# Point defects in crystals that contain lanthanum: distance to the site's neighbours and change in volume per atom

Listed here are 16 point defects in crystals that contain lanthanum with their distance to the site's neighbours and change in volume per atom, as calculated with PET-OMat-S in UPET.

```
crystal     crystal structure                                           defect  mean distance to neighbours (Å)  change in volume (%)
LaYO3                   P-3m1                                         16.7% Ba                           2.6157                  3.88
Ba2LaNbO6                C2/m                                          16.7% F                           2.3751                  2.70
LaPt2Si2                 Cmme                       In-doped, cell of 30 atoms                           2.7574                  2.66
LaMn2Si2               I4/mmm  10% Sb, −1.5% biaxial strain in the (001) plane                           2.5314                  2.12
La3Si2N3O4               Immm                                          12.5% F                           2.6769                  1.66
La2H5                I4_1/amd                                             5% F                           2.6502                  0.40
La2O3                   P-3m1  11.1% F, −1% biaxial strain in the (0001) plane                           2.8574                  0.40
La3FeO6                Cmc2_1                                          4.17% N                           1.8165                  0.16
LaScAl4                  Pmma                       Si-doped, cell of 24 atoms                           2.7405                 −0.93
LaTeF                  P4/nmm                       As-doped, cell of 24 atoms                           3.4513                 −1.33
BaLa2MnS5              I4/mcm                       Lu-doped, cell of 36 atoms                           2.9209                 −1.44
La2Sb                  I4/mmm  25% Ge, +1.6% biaxial strain in the (001) plane                           3.2996                 −1.55
La5Sb3               P6_3/mcm                       Zr-doped, cell of 32 atoms                           3.2679                 −1.75
LaYAl4                  F-43m                       Zr-doped, cell of 24 atoms                           3.2752                 −3.07
La2SnPbO6                 R-3                       In-doped, cell of 40 atoms                           2.2942                 −3.14
LaCuSbO                P4/nmm                                           25% Ge                           2.4100                 −4.90
```

No crystal here exceeds the change in volume per atom of LaYO3 with 16.7% Ba, which is 3.88 %, and none falls below that of LaCuSbO with 25% Ge, which is −4.90 %. The distance to the site's neighbours does not follow the change in volume per atom in any clear way here. The 3 crystals that contain antimony have a mean change in volume per atom of −2.73 %. The others average 0.31 %.